# Band gaps across crystals that contain rubidium

The table lists the band gaps of 15 crystals that contain rubidium, calculated with WC in FLEUR. The crystal structures come from an earlier relaxation with PBE. We take the mean atomic mass from the formula. It is not a calculation result.

<table>
<tr><th>crystal</th><th>structure</th><th>band gap (eV)</th><th>mean atomic mass (u)</th></tr>
<tr><td>RbPb2PBr2</td><td>P-6m2</td><td>0.21</td><td>115.11</td></tr>
<tr><td>Rb2SeBr6</td><td>Fm-3m</td><td>1.72</td><td>81.04</td></tr>
<tr><td>Rb2HfCl6</td><td>Fm-3m</td><td>4.10</td><td>62.46</td></tr>
<tr><td>Rb2BrCl</td><td>P4/mmm</td><td>3.96</td><td>71.57</td></tr>
<tr><td>Rb5ICl4</td><td>P4/mmm</td><td>3.89</td><td>69.60</td></tr>
<tr><td>Rb2TaNbO6</td><td>Fm-3m</td><td>1.67</td><td>54.08</td></tr>
<tr><td>RbF</td><td>rock salt</td><td>5.51</td><td>52.23</td></tr>
<tr><td>Rb2PtS2</td><td>Immm</td><td>1.11</td><td>86.03</td></tr>
<tr><td>CsRbBr2</td><td>R-3m</td><td>4.20</td><td>94.55</td></tr>
<tr><td>CsRbH2</td><td>R-3m</td><td>2.40</td><td>55.10</td></tr>
<tr><td>Rb2KGaF6</td><td>Fm-3m</td><td>5.86</td><td>39.37</td></tr>
<tr><td>RbF</td><td>CsCl type</td><td>5.75</td><td>52.23</td></tr>
<tr><td>Rb2Sr2I3Cl3</td><td>Pmmm</td><td>3.57</td><td>83.32</td></tr>
<tr><td>RbF</td><td>zinc blende</td><td>4.93</td><td>52.23</td></tr>
<tr><td>Rb2InAuBr6</td><td>Fm-3m</td><td>0.00</td><td>96.22</td></tr>
</table>

Rb2KGaF6 has the largest band gap in the table, at 5.86 eV, and Rb2InAuBr6 the smallest, at 0.00 eV. Crystals with a higher mean atomic mass mostly have a smaller band gap.

Compare CsRbBr2 and Rb2TaNbO6. The mean atomic mass of CsRbBr2 is higher, 94.55 u against 54.08 u, yet its band gap of 4.20 eV is larger than the 1.67 eV of Rb2TaNbO6. With a mean atomic mass of 94.55 u for CsRbBr2 and 96.22 u for Rb2InAuBr6, the two match closely, yet their band gaps differ clearly: 4.20 eV against 0.00 eV.

WC usually gives band gaps smaller than the measured values.